# Table of density of states near the Fermi level, degree of spin polarisation near the Fermi level and maximum atomic spin moment for crystals that contain copper

Calculations with PBEsol in GPAW give the density of states near the Fermi level, degree of spin polarisation near the Fermi level and maximum atomic spin moment of the 11 crystals that contain copper shown in the table. All structures had been relaxed with PBE before these calculations were made.

```
crystal             DOS within 0.2 eV of the Fermi level (states/eV per atom)  degree of spin polarisation (%)  max. spin moment of an atom (μB)
NiCu2SnS4 (I-42m)                                                       0.701                             15.6                               0.4
NiCu3Ir2 (P-3m1)                                                        1.041                             18.5                               0.6
TiCoCu2 (Pmmm)                                                          0.631                             19.9                               0.6
NiCu2Ir (P3m1)                                                          1.124                             31.7                               0.7
FeCuSe2 (P3m1)                                                          1.044                             36.4                               3.0
AlCoCuPt (P4mm)                                                         0.846                             46.5                               1.0
CoCuPt (P3m1)                                                           0.972                             62.5                               1.8
CoNiCu (P3m1)                                                           1.111                             68.1                               1.7
CrCu2SnS4 (I-42m)                                                       0.393                             72.5                               2.2
MnCoCu3Pd3 (P-4m2)                                                      1.136                             72.8                               3.8
CoCu2 (fluorite)                                                        1.732                             79.2                               1.5
```

In general, the higher the degree of spin polarisation near the Fermi level, the larger the maximum atomic spin moment, although the trend is not strict. An exception: CoCu2 has a higher degree of spin polarisation near the Fermi level than FeCuSe2 (79.2 % and 36.4 %), but the maximum atomic spin moment of CoCu2, 1.5 μB, is smaller than that of FeCuSe2, 3.0 μB. Compare CrCu2SnS4 and MnCoCu3Pd3. Their degrees of spin polarisation near the Fermi level are close (72.5 % and 72.8 %), while their maximum atomic spin moments are not (2.2 μB and 3.8 μB). Of the crystals in the table, 4 contain nickel. Their mean maximum atomic spin moment is 0.8 μB, against 2.0 μB for the others.